### Crystals of space group I-4m2: volume per atom, elastic constant C11, elastic constant C33 and shear modulus

The table lists the volume per atom, elastic constant C11, elastic constant C33 and shear modulus of 13 crystals of space group I-4m2, all calculated with SevenNet-l3i5 in SevenNet 0.13.0.

| crystal | volume per atom (Å³) | C11 (GPa) | C33 (GPa) | shear modulus (GPa) |
|---|---|---|---|---|
| Ta2Mo2CN | 13.1 | 477.0 | 284 | 81.6 |
| MnCoB2 | 8.0 | 351.4 | 328 | 83.5 |
| AlGa2N3 | 11.4 | 340.7 | 246 | 96.7 |
| LuNbGe2O8 | 12.0 | 320.7 | 414 | 76.8 |
| YSc2Ga2N5 | 14.2 | 240.8 | 197 | 51.5 |
| GdPdRuSi2 | 17.1 | 192.2 | 209 | 44.5 |
| Al3As2P | 22.5 | 128.7 | 106 | 34.5 |
| BaCoNiAs2 | 20.3 | 110.5 | 69 | 19.8 |
| Ga4InAs5 | 24.9 | 98.5 | 83 | 28.0 |
| LaSiGe | 23.1 | 83.0 | 84 | 16.6 |
| Be4HgTe5 | 25.3 | 74.4 | 71 | 20.3 |
| MgHg2Te2Se | 34.1 | 58.1 | 43 | 12.5 |
| MgHg2Te3 | 36.3 | 53.6 | 42 | 11.8 |

The shear modulus and the elastic constant C11 largely go together: a higher shear modulus usually comes with a higher elastic constant C11. One exception is AlGa2N3, which has a higher shear modulus than Ta2Mo2CN (96.7 GPa against 81.6 GPa) but a lower elastic constant C11 (340.7 GPa against 477.0 GPa). A mean shear modulus of 76.6 GPa belongs to the 3 crystals that contain nitrogen, and one of 34.8 GPa to all the others.